## Computed values: elastic constant C33, elastic constant C13 and minimum optical phonon frequency of crystals that contain lithium

The table lists 12 crystals that contain lithium with their elastic constant C33, elastic constant C13 and minimum optical phonon frequency. All values were calculated with PBEsol in the unnamed code.

| crystal | structure | C33 (GPa) | C13 (GPa) | min. optical phonon at Γ (cm⁻¹) |
|---|---|---|---|---|
| LiMgAs | P4/nmm | 99.9 | 24.92 | 108 |
| LiScO2 | P4_12_12 | 122.5 | 57.38 | 80 |
| LiTaCu2Se4 | P-42m | 33.4 | 4.61 | 72 |
| Li3BiSe3 | R3c | 36.6 | 10.51 | 45 |
| Li2AgHF2 | P-3m1 | 130.6 | 33.53 | 41 |
| Li2HgSiSe4 | I-42m | 43.9 | 28.54 | 39 |
| Li2TaNbO6 | R-3 | 283.2 | 102.13 | −93 |
| LiWO3 | R-3c | 259.6 | 116.75 | −119 |
| LiPbP | P4_2/mmc | 49.2 | 28.69 | −138 |
| LiBiO3 | R-3c | 167.9 | 79.19 | −169 |
| LiNbO3 | R-3c | 267.8 | 99.82 | −201 |
| Li2ZrWO6 | P4/m | 468.8 | 49.42 | −257 |

Here elastic constant C33 and minimum optical phonon frequency mostly move in opposite directions. A higher elastic constant C33 usually comes with a lower minimum optical phonon frequency. LiMgAs is an exception. Its elastic constant C33 is higher than that of Li3BiSe3 (99.9 GPa against 36.6 GPa). Yet its minimum optical phonon frequency is higher: 108 cm⁻¹ against 45 cm⁻¹. Take the averages. The 6 crystals that contain oxygen come to −126 cm⁻¹ in minimum optical phonon frequency, and the rest to 28 cm⁻¹. The minimum optical phonon frequency ranges from −257 cm⁻¹ for Li2ZrWO6 to 108 cm⁻¹ for LiMgAs. A word on the signs. The table lists imaginary frequencies as negative numbers. Any such value shows that this form of the structure is not stable. Bear in mind that some of these crystals exist only on paper. Calculations of this kind cannot show which ones can be made.